Table of effective electron mass and longitudinal speed of sound for crystals that contain oxygen

Here we look at 12 crystals that contain oxygen. The table shows their effective electron mass and longitudinal speed of sound. We calculated these values with PBEsol, using Quantum ESPRESSO.

```
crystal       structure  electron mass (mₑ)  longitudinal speed of sound (km/s)
Cs2IBrO6             Cm               0.669                               2.767
SnSiO4              I-4               0.606                               3.331
KBrO3               R3m               0.643                               3.438
ZrTiCd2O6            R3               0.454                               5.695
ScInCu2O4         P-3m1               0.498                               5.988
Na2O       antifluorite               0.318                               6.134
Ba2MgSO6          Fm-3m               0.350                               6.289
MgCdGe2O6            R3               0.260                               6.675
MgZnGa4O8         F-43m               0.258                               7.195
ZrO2             P2_1/c               1.406                               7.197
ScAl2InO6            R3               0.419                               7.910
NbAlO4         P2_12_12               1.229                               8.356
```

Let us start with the longitudinal speed of sound. NbAlO4 has the highest longitudinal speed of sound in the table, at 8.356 km/s. Cs2IBrO6 has the lowest, at 2.767 km/s. We looked for a connection between the effective electron mass and the longitudinal speed of sound. In this table, none is clearly visible.